Calculations with LAK in VASP 6.6.1 give the minimum direct gap and effective hole mass of the 6 crystals that contain nitrogen listed in the table below. The geometry of each crystal comes from an earlier relaxation with PBE, which is a different method from the one used here. The mean atomic mass needs no calculation of this kind, since the formula determines it.

```json
[
  {"crystal": "Zr3Si3N8", "structure": "R3", "minimum direct gap (eV)": 3.02, "mean atomic mass (u)": 33.6, "hole mass (mₑ)": 2.01},
  {"crystal": "Sc4InN5", "structure": "R3m", "minimum direct gap (eV)": 2.44, "mean atomic mass (u)": 36.5, "hole mass (mₑ)": 0.70},
  {"crystal": "Al2Ga3N5", "structure": "I-4m2", "minimum direct gap (eV)": 3.16, "mean atomic mass (u)": 33.3, "hole mass (mₑ)": 0.61},
  {"crystal": "YSc2Al3N6", "structure": "C2/m", "minimum direct gap (eV)": 1.54, "mean atomic mass (u)": 28.7, "hole mass (mₑ)": 0.36},
  {"crystal": "Y2Sc4AlN7", "structure": "R3m", "minimum direct gap (eV)": 1.51, "mean atomic mass (u)": 34.5, "hole mass (mₑ)": 0.44},
  {"crystal": "ScAl2InN4", "structure": "I-4", "minimum direct gap (eV)": 3.48, "mean atomic mass (u)": 33.7, "hole mass (mₑ)": 1.63}
]
```

The effective hole mass tends to follow the minimum direct gap. Crystals whose minimum direct gap is larger mostly show a larger effective hole mass, though not in every case. The tendency does not hold for Al2Ga3N5 and Zr3Si3N8. Here the crystal with the larger minimum direct gap, Al2Ga3N5 (3.16 eV against 3.02 eV), has the smaller effective hole mass: 0.61 mₑ against 2.01 mₑ. Of all the crystals in the table, ScAl2InN4 has the largest minimum direct gap, 3.48 eV, and Y2Sc4AlN7 the smallest, 1.51 eV.